## Defect formation energy and density of states near the Fermi level for a set of point defects in crystals that contain germanium

The table below lists defect formation energy and density of states near the Fermi level for 9 point defects in crystals that contain germanium. All values were calculated at the PBEsol level with GPAW.

```
crystal	crystal structure	defect	defect formation energy (eV)	DOS within 0.4 eV of the Fermi level (states/eV per atom)
Si2Ge3Sn	P3m1	Sn-on-Si antisite (site 1 of 2), cell of 24 atoms	0.04	0.1
Si3GeSn2C4	R3m	Sn-on-Si antisite (next to 3 C), cell of 30 atoms	0.32	0.1
Si14GeC	P3m1	Si vacancy (site 2 of 14), cell of 47 atoms	2.79	0.1
Si3GeSnC3	P3m1	Cu interstitial, cell of 33 atoms	1.01	0.2
WSiGe	Cmcm	Ge-on-Si antisite, cell of 36 atoms	0.58	0.2
Sr2LiGe3	Pnnm	Sr vacancy (11-fold site), cell of 47 atoms	2.75	0.3
SiGe2Sn3	P3m1	Ge vacancy (next to 1 Ge and 3 Si), cell of 23 atoms	1.33	0.3
NbMoGe4	Pmc2_1	Nb vacancy, cell of 23 atoms	3.17	0.4
W5Ge3	P6_3/mcm	W vacancy (8-fold site), cell of 31 atoms	-1.09	0.7
```

The Nb vacancy in NbMoGe4 has the highest defect formation energy in this set (3.17 eV). The lowest value is that of the W vacancy in W5Ge3 (−1.09 eV). No clear dependence of the density of states near the Fermi level on the defect formation energy can be read from the table.